Computed Debye temperature and band gap of crystals that contain cadmium

The table lists Debye temperature and band gap for 12 crystals that contain cadmium. All values were calculated with LDA in CP2K.

```
crystal             elastic Debye temperature (K)  band gap (eV)
Cd3Se2S (Immm)                                276            0.0
LaCdHg2 (Heusler)                             158            0.0
CaCd3 (Cu3Au type)                            204            0.0
CdO (wurtzite)                                201            0.0
CdCoSb2S2 (Pm)                                285            0.0
GaCd2AgSe4 (I-42m)                            202            0.2
Cd2SiGeAs4 (I-4)                              285            0.2
Cd2As3P (C2)                                  239            0.4
Cd4Te3Se (Pmm2)                               170            0.5
Cd3HgS4 (P-43m)                               205            0.5
CdCl2 (Pnnm)                                  207            2.5
Cs2CdSeSO6 (R3m)                              267            3.3
```

Similar Debye temperatures (204 K for CaCd3, 207 K for CdCl2) do not bring similar band gaps here: 0.0 eV against 2.5 eV. The Debye temperature and the band gap of these crystals vary independently, as far as the table shows. For the 4 entries that contain sulfur, the mean Debye temperature comes to 258 K, while the rest come to 208 K.